### Palladium-doped crystals: maximum gap near the Fermi level, distance to the site's neighbours and change in volume per atom

Each row holds one of 14 palladium-doped crystals, with its maximum gap near the Fermi level, distance to the site's neighbours and change in volume per atom as calculated by HSE06 in the unnamed code.

```
crystal  crystal structure                      defect  max. gap near the Fermi level (eV)  mean distance to neighbours (Å)  change in volume (%)
ZnTe              wurtzite  Pd-doped, cell of 36 atoms                                1.60                             2.64                  −0.4
Bi2SeO2             I4/mmm  Pd-doped, cell of 25 atoms                                1.66                             2.51                   4.5
CdSiP2               I-42d  Pd-doped, cell of 40 atoms                                1.01                             2.39                  −1.5
Hf3N4                I-43d  Pd-doped, cell of 28 atoms                                0.54                             2.37                   0.5
PtS               P4_2/mmc  Pd-doped, cell of 32 atoms                                1.51                             2.33                   0.1
MgO              rock salt  Pd-doped, cell of 54 atoms                                3.28                             2.20                   1.1
CuPN2                I-42d  Pd-doped, cell of 64 atoms                                2.25                             2.20                   0.8
ZrO2              P4_2/nmc  Pd-doped, cell of 48 atoms                                3.59                             1.99                   0.8
BaNiO3              P6_3mc  Pd-doped, cell of 30 atoms                                3.32                             1.98                   2.3
Si3N4               P6_3/m  Pd-doped, cell of 42 atoms                                2.87                             1.97                   1.5
TiO2              I4_1/amd  Pd-doped, cell of 30 atoms                                3.32                             1.97                   0.4
Ta2O5                 Cmmm  Pd-doped, cell of 28 atoms                                1.35                             1.95                  −0.7
SiO2                P3_221  Pd-doped, cell of 54 atoms                                3.77                             1.89                   1.1
HfSiO4            I4_1/amd  Pd-doped, cell of 48 atoms                                3.64                             1.86                   1.9
```

Pd-doped HfSiO4 shows the smallest distance to the site's neighbours (1.86 Å), while Pd-doped ZnTe shows the largest (2.64 Å). Crystals with a larger maximum gap near the Fermi level mostly have a smaller distance to the site's neighbours. Pd-doped MgO and Pd-doped Ta2O5 run against this tendency: Pd-doped MgO has the larger maximum gap near the Fermi level (3.28 eV against 1.35 eV), yet its distance to the site's neighbours is larger (2.20 Å against 1.95 Å). The mean distance to the site's neighbours is 2.04 Å among the 8 crystals that contain oxygen and 2.32 Å among the others.